**The ionisation energy and electron affinity of films that contain carbon from calculation**

Listed below are the ionisation energy and electron affinity of 12 films that contain carbon. All values were calculated with LDA in Quantum ESPRESSO 7.5. The calculations use structures previously relaxed with PBE.

| crystal | crystal structure | film | ionisation energy (eV) | electron affinity (eV) |
|---|---|---|---|---|
| SrCO3(010) | Pnma | 10.3 Å | 6.307 | 2.568 |
| Si2CN4(100) | Aea2 | 13.8 Å | 6.863 | 3.214 |
| Li2CO3(001) | C2/c | 5.8 Å | 6.286 | 1.259 |
| Rb2PdC2(11-20) | P-3m1 | 10.9 Å | 2.665 | 1.530 |
| Si2GeC(11-20) | P3m1 | 7.1 Å | 4.902 | 4.590 |
| Al2CO(010) | Ima2 | 7.8 Å | 4.458 | 3.938 |
| LiBC5(010) | – | 12 Å, C at the surface | 5.457 | 5.245 |
| SiC(110) | zinc blende | 12.4 Å, H-capped | 5.232 | 3.470 |
| HfC(110) | zinc blende | 10.7 Å | 3.487 | 3.357 |
| CO2(101) | P4_12_12 | 9.9 Å | 9.698 | 5.083 |
| ZrSiC2(11-20) | R3m | 9.9 Å | 3.906 | 3.188 |
| BaCO3(11-20) | R3m | 5.4 Å | 5.604 | 1.535 |

No clear relation between ionisation energy and electron affinity appears in these data.